## Band gap and volume per atom of crystals of space group R-3 that contain oxygen

The 13 crystals of space group R-3 that contain oxygen in the table are listed with their band gap and volume per atom. These were obtained from calculations with r2SCAN in VASP.

| crystal | band gap (eV) | volume per atom (Å³) |
|---|---|---|
| CaSnB2O6 | 4.7 | 11.069 |
| BiSbO3 | 2.5 | 15.965 |
| NaSc2FeO6 | 1.4 | 11.433 |
| LuInO3 | 3.3 | 13.288 |
| BaZrB2O6 | 4.8 | 13.225 |
| ScGaO3 | 4.9 | 10.794 |
| Al6WO12 | 3.5 | 9.048 |
| Ta3RuO8 | 0.0 | 10.548 |
| CdTiO3 | 3.5 | 11.915 |
| CdCoC2O6 | 1.6 | 10.358 |
| SrSnB2O6 | 4.6 | 11.966 |
| Ag2WSnO6 | 2.3 | 12.052 |
| CaTiO3 | 4.1 | 12.183 |

The volume per atom ranges from 9.048 Å³ for Al6WO12 to 15.965 Å³ for BiSbO3. In this table, the volume per atom and the band gap show no clear relation. The volume per atom is almost equal for SrSnB2O6 and Ag2WSnO6, at 11.966 Å³ and 12.052 Å³. Their band gap differs clearly: 4.6 eV against 2.3 eV.